The density and mean nearest-neighbour distance of 9 crystals that contain silicon were calculated with Tersoff in LAMMPS and are listed below. The mean atomic mass is not a calculated result. It follows from the formula.

```
crystal   structure  mean atomic mass (u)  density (g/cm³)  mean nearest-neighbour distance (Å)
SiGe3         P-6m2                 61.49            4.654                                2.409
SiGe             R3                 50.36            3.932                                2.387
SiGe     I2_12_12_1                 50.36            3.930                                2.381
Si3Ge2         R-3m                 45.90            3.626                                2.381
Si3Ge5           P1                 55.93            4.659                                2.367
Si5C           P2/m                 25.41            2.615                                2.056
Si2C          P-3m1                 22.73            2.952                                1.934
SiO2         P6_422                 20.03            2.329                                1.638
SiO2         P3_221                 20.03            2.421                                1.637
```

- Range of the mean nearest-neighbour distance: from 1.637 Å for SiO2 (P3_221) to 2.409 Å for SiGe3.
- In most cases, the crystal with the larger mean nearest-neighbour distance also has the higher mean atomic mass.
- An exception: the mean nearest-neighbour distance of SiGe (R3) is larger than that of Si3Ge5 (2.387 Å against 2.367 Å), but its mean atomic mass is lower (50.36 u against 55.93 u).